Calculated lattice parameter a, elastic constant C12, density and maximum zone-centre phonon frequency without LO shift of 14 crystals of the Cu3Au type. Method PET-OMAD-S, program UPET 0.3.1.

| crystal | a (Å) | C12 (GPa) | density (g/cm³) | max. phonon at Γ, no LO shift (cm⁻¹) |
|---|---|---|---|---|
| Mg3P | 4.2105 | 43.6 | 2.3 | 319 |
| NaGe3 | 4.2170 | 40.6 | 5.3 | 235 |
| ScIn3 | 4.4475 | 46.6 | 7.4 | 185 |
| LaIn3 | 4.7013 | 42.5 | 7.7 | 138 |
| NaPb3 | 4.8537 | 27.6 | 9.4 | 139 |
| MgPd3 | 3.9057 | 136.0 | 9.6 | 261 |
| Ag3Sn | 4.1730 | 98.1 | 10.1 | 161 |
| Ag3Bi | 4.2797 | 68.6 | 11.3 | 126 |
| VRh3 | 3.7529 | 189.5 | 11.3 | 235 |
| InPd3 | 3.9696 | 143.3 | 11.5 | 201 |
| ZrHg3 | 4.3567 | 89.4 | 13.9 | 140 |
| Au3Pb | 4.2800 | 106.3 | 16.9 | 110 |
| InPt3 | 3.9914 | 175.9 | 18.3 | 184 |
| NbIr3 | 3.8836 | 209.5 | 19.0 | 164 |

NbIr3 has the highest density (19.0 g/cm³), and Mg3P has the lowest density (2.3 g/cm³). Density and elastic constant C12 tend to rise together in this table. Against the trend, Au3Pb has a higher density than VRh3, 16.9 g/cm³ against 11.3 g/cm³, while its elastic constant C12 of 106.3 GPa is lower than the 189.5 GPa of VRh3. Ag3Bi and InPd3 have nearly the same density (11.3 g/cm³, 11.5 g/cm³) but clearly different elastic constant C12 (68.6 GPa, 143.3 GPa).